Crystals of space group R3m: density, mean nearest-neighbour distance and density of states near the Fermi level

For a first look at crystals of space group R3m, the table shows the density, mean nearest-neighbour distance and density of states near the Fermi level of 6 of them, as calculated with optB88-vdW in SIESTA 5.4.2.

| crystal | density (g/cm³) | mean nearest-neighbour distance (Å) | DOS within 0.2 eV of the Fermi level (states/eV per atom) |
|---|---|---|---|
| WC | 15.2 | 2.202 | 0.44 |
| AlNiPtIr | 13.9 | 2.491 | 0.97 |
| NbSbF | 6.6 | 2.514 | 0.46 |
| AlNiRhIr | 11.6 | 2.486 | 1.34 |
| AlNiCuIr | 11.0 | 2.482 | 0.75 |
| AlBiSb2Te6 | 6.2 | 3.034 | 0.04 |

Of all the crystals in the table, AlBiSb2Te6 has the largest mean nearest-neighbour distance, 3.034 Å, and WC has the smallest, 2.202 Å. As a general tendency, the density is lower where the mean nearest-neighbour distance is larger. AlNiPtIr and AlNiCuIr go against this. With 2.491 Å, AlNiPtIr has the larger mean nearest-neighbour distance (for AlNiCuIr it is 2.482 Å), but the density of AlNiPtIr, 13.9 g/cm³, is higher than that of AlNiCuIr, 11.0 g/cm³.